**Point defects in crystals that contain gallium: maximum shift of a host atom and defect formation energy**

This table lists the maximum shift of a host atom and defect formation energy of 10 point defects in crystals that contain gallium. We calculate all values with MACE-MPA-0 in MACE 0.3.16.

```json
[
  {"crystal": "TiAlGa", "crystal structure": "I4_1md", "defect": "Ti-on-Al antisite (next to 2 Al, 6 Ga and 4 Ti), cell of 24 atoms", "max. shift of a host atom (Å)": 0.07, "defect formation energy (eV)": 0.3},
  {"crystal": "TaNbGa6", "crystal structure": "C2/m", "defect": "H interstitial, cell of 25 atoms", "max. shift of a host atom (Å)": 0.15, "defect formation energy (eV)": 0.6},
  {"crystal": "GaInO3", "crystal structure": "R-3", "defect": "In-on-Ga antisite, cell of 40 atoms", "max. shift of a host atom (Å)": 0.16, "defect formation energy (eV)": 0.9},
  {"crystal": "Hf5Ga3", "crystal structure": "P6_3/mcm", "defect": "Ga interstitial, cell of 33 atoms", "max. shift of a host atom (Å)": 0.23, "defect formation energy (eV)": -0.2},
  {"crystal": "Ga4PN3", "crystal structure": "P-43m", "defect": "P vacancy, cell of 63 atoms", "max. shift of a host atom (Å)": 0.25, "defect formation energy (eV)": 1.4},
  {"crystal": "Al4GaSb5", "crystal structure": "Cm", "defect": "Al vacancy (site 1 of 4), cell of 29 atoms", "max. shift of a host atom (Å)": 0.26, "defect formation energy (eV)": 1.6},
  {"crystal": "GaInAs2", "crystal structure": "R3m", "defect": "In vacancy, cell of 27 atoms", "max. shift of a host atom (Å)": 0.41, "defect formation energy (eV)": 1.8},
  {"crystal": "Al2Ga3InN6", "crystal structure": "Cm", "defect": "N interstitial, cell of 25 atoms", "max. shift of a host atom (Å)": 0.73, "defect formation energy (eV)": 3.3},
  {"crystal": "GaIn5As2P4", "crystal structure": "Cm", "defect": "P interstitial, cell of 25 atoms", "max. shift of a host atom (Å)": 1.22, "defect formation energy (eV)": 2.0},
  {"crystal": "Nb3Ga3N8", "crystal structure": "P-6", "defect": "Nb vacancy, cell of 27 atoms", "max. shift of a host atom (Å)": 1.32, "defect formation energy (eV)": 6.8}
]
```

As a rule, though not without exceptions, the maximum shift of a host atom is larger where the defect formation energy is higher. The H interstitial in TaNbGa6 and the Ga interstitial in Hf5Ga3 run against this tendency: the H interstitial in TaNbGa6 has the higher defect formation energy (0.6 eV against -0.2 eV), yet its maximum shift of a host atom is smaller (0.15 Å against 0.23 Å). For the 3 crystals that contain nitrogen, the defect formation energy averages 3.8 eV, compared with 1.0 eV for the rest. Neutral defects only: the energies count atoms as exchanged with the pure elements.